### Calculated Fermi velocity, density of states near the Fermi level and maximum atomic spin moment for crystals that contain cobalt

VASP 6.6.1 calculations with rMS-RPBEl gave the Fermi velocity, density of states near the Fermi level and maximum atomic spin moment of the 7 crystals that contain cobalt set out in the table. The crystal structures had been relaxed beforehand with PBEsol. Mean atomic masses are worked out from the formulae alone and are not part of the computed results.

```json
[
  {"crystal": "AlCoCuRu (P4mm)", "mean Fermi velocity (×10⁵ m/s)": 2.89, "mean atomic mass (u)": 63, "DOS within 0.2 eV of the Fermi level (states/eV per atom)": 0.902, "max. spin moment of an atom (μB)": 1.24},
  {"crystal": "Co2NiRh (Pmm2)", "mean Fermi velocity (×10⁵ m/s)": 3.51, "mean atomic mass (u)": 70, "DOS within 0.2 eV of the Fermi level (states/eV per atom)": 0.737, "max. spin moment of an atom (μB)": 1.96},
  {"crystal": "CoPd (Pmma)", "mean Fermi velocity (×10⁵ m/s)": 3.69, "mean atomic mass (u)": 83, "DOS within 0.2 eV of the Fermi level (states/eV per atom)": 0.712, "max. spin moment of an atom (μB)": 2.07},
  {"crystal": "Fe2CoGe (F-43m)", "mean Fermi velocity (×10⁵ m/s)": 4.11, "mean atomic mass (u)": 61, "DOS within 0.2 eV of the Fermi level (states/eV per atom)": 0.418, "max. spin moment of an atom (μB)": 2.70},
  {"crystal": "TiCo (CsCl type)", "mean Fermi velocity (×10⁵ m/s)": 4.26, "mean atomic mass (u)": 53, "DOS within 0.2 eV of the Fermi level (states/eV per atom)": 0.644, "max. spin moment of an atom (μB)": 1.15},
  {"crystal": "FeCoNiPt (Pmmm)", "mean Fermi velocity (×10⁵ m/s)": 4.84, "mean atomic mass (u)": 92, "DOS within 0.2 eV of the Fermi level (states/eV per atom)": 0.433, "max. spin moment of an atom (μB)": 3.03},
  {"crystal": "FeCoPdPt (Pmmm)", "mean Fermi velocity (×10⁵ m/s)": 5.22, "mean atomic mass (u)": 104, "DOS within 0.2 eV of the Fermi level (states/eV per atom)": 0.428, "max. spin moment of an atom (μB)": 3.19}
]
```

On the whole, crystals with a higher density of states near the Fermi level have a lower Fermi velocity. The tendency is not without exceptions. Compare FeCoNiPt and Fe2CoGe. Although FeCoNiPt has the higher density of states near the Fermi level (0.433 states/eV per atom, with 0.418 states/eV per atom for Fe2CoGe), its Fermi velocity is higher, at 4.84 ×10⁵ m/s against 4.11 ×10⁵ m/s.